## Table: distance to the site's neighbours, change in volume per atom and density of states near the Fermi level for point defects in crystals that contain platinum

For 9 point defects in crystals that contain platinum we calculated the distance to the site's neighbours, change in volume per atom and density of states near the Fermi level with PBE in VASP 6.6.1, and the results are in the table below.

| crystal | crystal structure | defect | mean distance to neighbours (Å) | change in volume (%) | DOS within 0.4 eV of the Fermi level (states/eV per atom) |
|---|---|---|---|---|---|
| PtIrSi2 | Pmn2_1 | Ge-doped, cell of 32 atoms | 2.638 | 0.61 | 0.16 |
| PtSi | Pnma | 12.5% Ag | 2.731 | 1.54 | 0.29 |
| NiPt3Si4 | Pm | 8.33% Ga | 2.670 | 0.69 | 0.32 |
| Ni3PtSi8 | P4/mmm | Cu-doped, cell of 24 atoms | 2.428 | 1.67 | 0.33 |
| Zn2Pt | antifluorite | Cu-doped, cell of 24 atoms | 2.556 | -0.75 | 0.33 |
| ZnPt5P | P4/mmm | S-doped, cell of 28 atoms | 2.471 | 0.30 | 0.38 |
| PdPtSi | half-Heusler | Ni-doped, cell of 24 atoms | 2.420 | -1.11 | 0.42 |
| Al4Cu2PtRu | Cmm2 | 25% Fe | 2.703 | -1.20 | 0.48 |
| PtIr3 | Cmmm | Ag-doped, cell of 32 atoms | 2.777 | 0.26 | 1.22 |

- There is a rough trend that the density of states near the Fermi level is lower where the change in volume per atom is larger.
- Cu-doped Ni3PtSi8 and Ge-doped PtIrSi2 do not follow this. The change in volume per atom of Cu-doped Ni3PtSi8 is larger (1.67 % versus 0.61 %), but its density of states near the Fermi level of 0.33 states/eV per atom is higher than the 0.16 states/eV per atom of Ge-doped PtIrSi2.
- The 5 crystals that contain silicon have a mean density of states near the Fermi level of 0.30 states/eV per atom, the others one of 0.60 states/eV per atom.